Results for crystals that contain copper: Fermi velocity and formation energy

The table lists the Fermi velocity and formation energy of 11 crystals that contain copper, calculated with PBE in GPAW 26.7.0.

```
crystal   structure  mean Fermi velocity (×10⁵ m/s)  formation energy (eV/atom)
Al2CuPt        P3m1                            7.00                       −0.26
InCuAu         P3m1                            9.95                        0.00
NiCu3        I4/mmm                            5.40                        0.02
ZrAlCu2     Heusler                            6.98                       −0.37
AlCuPt         Imm2                            9.12                       −0.58
GaNiCuAu      F-43m                            7.61                       −0.12
CuIr        WC type                            2.95                        0.14
AlNiCuPt      F-43m                            6.38                       −0.44
Zr2Cu        I4/mmm                            3.96                       −0.15
InCu2Sb       P-6m2                            9.74                       −0.03
InNiCuAg      F-43m                            7.99                        0.06
```

Among these crystals, the formation energy reached its maximum of 0.14 eV/atom for CuIr and its minimum of −0.58 eV/atom for AlCuPt. Within this table, the Fermi velocity could not be predicted from the formation energy.